## Calculated minimum direct gap, mean nearest-neighbour distance and density of crystals that contain lithium

This table holds calculated minimum direct gap, mean nearest-neighbour distance and density for 16 crystals that contain lithium. The method is PBE, and the program is SIESTA.

\begin{tabular}{lrrrr}
\hline
crystal & structure & minimum direct gap (eV) & mean nearest-neighbour distance (Å) & density (g/cm³) \\
\hline
KLiMoO4 & Cm & 3.806 & 1.9293 & 2.8 \\
NaLiTa2O6 & Fm-3m & 2.190 & 2.1473 & 6.5 \\
LiBiS2 & R-3m & 1.407 & 2.7682 & 5.3 \\
RbLiTa2O6 & Fm-3m & 2.053 & 2.1730 & 7.1 \\
Li2CO3 & C2/m & 4.602 & 1.5719 & 2.3 \\
Li2ZrF6 & P-31m & 6.642 & 2.0470 & 3.5 \\
LiCoO2 & R-3m & 0.925 & 1.9813 & 4.9 \\
LiAg3I4 & C2/m & 1.442 & 3.0696 & 5.9 \\
KLiTa2O6 & Cmmm & 2.175 & 2.1429 & 6.6 \\
LiNbO3 & Cmcm & 3.239 & 1.9187 & 3.4 \\
Li2PdH4 & I4/mmm & 2.041 & 1.8196 & 3.1 \\
LiHO & R3m & 4.630 & 1.3138 & 1.7 \\
BaLiBi & P-6m2 & 0.412 & 3.1490 & 5.7 \\
Li2ScSbS4 & C2/m & 1.482 & 2.6486 & 3.3 \\
Li3GaN2 & I4\_1/amd & 1.490 & 1.9378 & 2.7 \\
Li2ZrN2 & P-3m1 & 2.376 & 2.1323 & 4.3 \\
\hline
\end{tabular}

The density is mostly higher where the mean nearest-neighbour distance is larger. LiBiS2 and KLiTa2O6 break the pattern. The mean nearest-neighbour distance of LiBiS2 is larger (2.7682 Å against 2.1429 Å), but its density is lower (5.3 g/cm³ against 6.6 g/cm³).